### Crystals of space group R-3m: density, elastic constant C13 and elastic constant C11

For 10 crystals of space group R-3m, density, elastic constant C13 and elastic constant C11 were computed at the PET-OMat-S level with UPET, as listed below. The mean atomic mass is derived from the composition alone, not from the calculations.

| crystal | mean atomic mass (u) | density (g/cm³) | C13 (GPa) | C11 (GPa) |
|---|---|---|---|---|
| Sb | 121.8 | 6.314 | 26.86 | 79.65 |
| FeCo2Pd4 | 85.6 | 10.296 | 95.03 | 267.09 |
| In2Pd3 | 109.8 | 10.190 | 65.64 | 179.55 |
| Mn3Fe5Pt2 | 83.4 | 11.343 | 25.80 | 231.61 |
| Cs4NbBiCl12 | 69.9 | 3.122 | 1.88 | 10.28 |
| Ta2NiRuSi2 | 96.3 | 9.606 | 129.17 | 202.44 |
| Co3Ni3Cu2 | 60.0 | 8.949 | 91.70 | 312.72 |
| Li3PdOs3O8 | 55.1 | 8.630 | 74.56 | 36.76 |
| TaCrN2 | 65.2 | 11.211 | 225.53 | 486.89 |
| FePtSi4 | 60.5 | 6.942 | 122.79 | 203.31 |

As a rule, the entries with higher densities also show higher elastic constants C11. The trend breaks for In2Pd3 and Co3Ni3Cu2. Although the density of In2Pd3 is higher, at 10.190 g/cm³ against 8.949 g/cm³, its elastic constant C11 of 179.55 GPa is lower than the 312.72 GPa of Co3Ni3Cu2. The calculations leave open whether all of these crystals can be made. A few exist only on paper.